Effective electron mass and volume per atom of crystals that contain indium, calculated values

Calculated values of the effective electron mass and volume per atom are reported here for 16 crystals that contain indium. All calculations used LDA as implemented in Quantum ESPRESSO 7.5.

```
crystal      structure  electron mass (mₑ)  volume per atom (Å³)
AlGa2InO6           R3               0.266                   9.8
Al2GaInO6           Cm               0.303                  10.1
In2Ge2O7         Fd-3m               0.210                  10.3
InB2PN2           P3m1               0.272                  10.7
ScGaInN3          C2/m               0.206                  10.9
GaIn2N3          P-3m1               0.226                  11.2
GaIn3O6             R3               0.184                  11.5
YInN2             R-3m               0.204                  13.0
Y2AlGa2InN6         P1               0.381                  13.2
Ba2GaInO4F2     I4/mmm               0.267                  13.4
Sc2AlIn3N6        P31m               0.220                  13.7
InF3         ReO3 type               0.411                  17.0
Ga2InP3          I-4m2               0.108                  21.2
Al2InP3          I-4m2               0.326                  21.5
NaInSe2           R-3m               0.321                  22.8
AlInHgSe4          I-4               0.101                  26.0
```

Of all entries, the volume per atom is largest for AlInHgSe4, at 26.0 Å³, and smallest for AlGa2InO6, at 9.8 Å³. Within this set, the volume per atom shows no consistent dependence on the effective electron mass. Averaged over the 5 crystals that contain oxygen, the volume per atom is 11.0 Å³. For the remaining crystals the mean is 16.5 Å³.

Calculations of this kind do not establish whether all of these crystals can be made, and some of them exist only on paper.